# Calculated minimum optical phonon frequency and effective hole mass for crystals that contain bromine

The values in the following table are minimum optical phonon frequency and effective hole mass for 9 crystals that contain bromine, all computed with PBE+D3(BJ) in VASP 6.6.1.

```
crystal     structure  min. optical phonon at Γ (cm⁻¹)  hole mass (mₑ)
HfTiAs2Br2         Pm                               81             1.4
HfBrN            R-3m                               82             1.0
MoAsBr            R3m                              145             1.1
AuBr         P4_2/ncm                               21             0.7
SrHgPBr          Pmm2                               41             0.9
LiGaBr4          Cmmm                              -63             1.1
ZrBrN            Pmmn                               54             0.7
LiAlBr4          Cmmm                              -56             1.1
BeBrCl           Pbam                               32             2.1
```

The highest minimum optical phonon frequency in the table belongs to MoAsBr (145 cm⁻¹), the lowest to LiGaBr4 (-63 cm⁻¹). Knowing the effective hole mass of a crystal here says little about its minimum optical phonon frequency. Negative entries in the phonon frequency table are how imaginary frequencies are listed here. Where one appears, the structure is not stable in the form that was computed.